# Worked example: density and mean nearest-neighbour distance for crystals of space group Pmmn that contain nitrogen

This exercise uses calculated data for 16 crystals of space group Pmmn that contain nitrogen. The table gives density and mean nearest-neighbour distance, obtained with MACE-MPA-0 in MACE. The mean atomic masses require no calculation. They are taken from the formulas.

<table>
<tr><th>crystal</th><th>density (g/cm³)</th><th>mean nearest-neighbour distance (Å)</th><th>mean atomic mass (u)</th></tr>
<tr><td>InBN2</td><td>5.05</td><td>1.6137</td><td>38.4</td></tr>
<tr><td>TiAl2N3</td><td>4.49</td><td>2.0354</td><td>24.0</td></tr>
<tr><td>TiAlN2</td><td>4.68</td><td>2.0413</td><td>25.7</td></tr>
<tr><td>GaAlN2</td><td>5.71</td><td>2.0554</td><td>31.2</td></tr>
<tr><td>ScAlN2</td><td>4.13</td><td>2.0927</td><td>25.0</td></tr>
<tr><td>NbVN2</td><td>7.31</td><td>2.1202</td><td>43.0</td></tr>
<tr><td>Ti2CN</td><td>5.15</td><td>2.1215</td><td>30.4</td></tr>
<tr><td>YAlN2</td><td>5.07</td><td>2.1310</td><td>36.0</td></tr>
<tr><td>ScGaN2</td><td>5.59</td><td>2.1370</td><td>35.7</td></tr>
<tr><td>HfVN2</td><td>10.43</td><td>2.1512</td><td>64.4</td></tr>
<tr><td>ZrTiN2</td><td>6.31</td><td>2.1667</td><td>41.8</td></tr>
<tr><td>HfTiN2</td><td>9.96</td><td>2.1715</td><td>63.6</td></tr>
<tr><td>HfMoN2</td><td>11.47</td><td>2.1811</td><td>75.6</td></tr>
<tr><td>TaNbN2</td><td>11.56</td><td>2.2047</td><td>75.5</td></tr>
<tr><td>HfNbN2</td><td>11.06</td><td>2.2313</td><td>74.9</td></tr>
<tr><td>Hf2CN</td><td>13.24</td><td>2.2673</td><td>95.7</td></tr>
</table>

The mean nearest-neighbour distance and the density go roughly hand in hand here. A larger mean nearest-neighbour distance generally comes with a higher density. ScAlN2 and InBN2 run against this tendency. Although ScAlN2 has the larger mean nearest-neighbour distance (2.0927 Å, compared with 1.6137 Å for InBN2), its density of 4.13 g/cm³ is lower than the 5.05 g/cm³ of InBN2. The largest mean nearest-neighbour distance in the table belongs to Hf2CN, at 2.2673 Å. The smallest belongs to InBN2, at 1.6137 Å. Two crystals can match in the mean nearest-neighbour distance and still differ in the density. For ScGaN2 and HfVN2 the mean nearest-neighbour distances are 2.1370 Å and 2.1512 Å. The densities are 5.59 g/cm³ and 10.43 g/cm³.